This table reports the maximum gap near the Fermi level and maximum atomic spin moment of 7 point defects in crystals that contain tin, calculated with HSE06@PBE using GPAW. Structural relaxation had been carried out separately with PBE, prior to the calculations reported here.

```
crystal     crystal structure                            defect  max. gap near the Fermi level (eV)  max. spin moment of an atom (μB)
GeSn2N4                    Pm         C-doped, cell of 28 atoms                                 1.4                              0.25
Li2CdSnS4              Pmn2_1        As-doped, cell of 32 atoms                                 1.6                              0.29
Ge3Sn3N8                  P-6  H interstitial, cell of 29 atoms                                 1.6                              0.24
SnSiO4                   Cmmm         P-doped, cell of 24 atoms                                 1.8                              0.29
Rb2CaSnCl6                 R3        Sr-doped, cell of 30 atoms                                 2.1                              0.26
Na6Sn2S7                 C2/c        Nb-doped, cell of 30 atoms                                 2.4                              0.44
Ba2ZrSnO6              P4/mmm  F interstitial, cell of 31 atoms                                 3.1                              0.33
```

In most cases, a larger maximum atomic spin moment goes together with a larger maximum gap near the Fermi level. Compared with Sr-doped Rb2CaSnCl6, As-doped Li2CdSnS4 has a larger maximum atomic spin moment (0.29 μB vs. 0.26 μB) and still a smaller maximum gap near the Fermi level (1.6 eV vs. 2.1 eV), contrary to the trend. Among these crystals, the F interstitial in Ba2ZrSnO6 has the largest maximum gap near the Fermi level, 3.1 eV, and C-doped GeSn2N4 the smallest maximum gap near the Fermi level, 1.4 eV.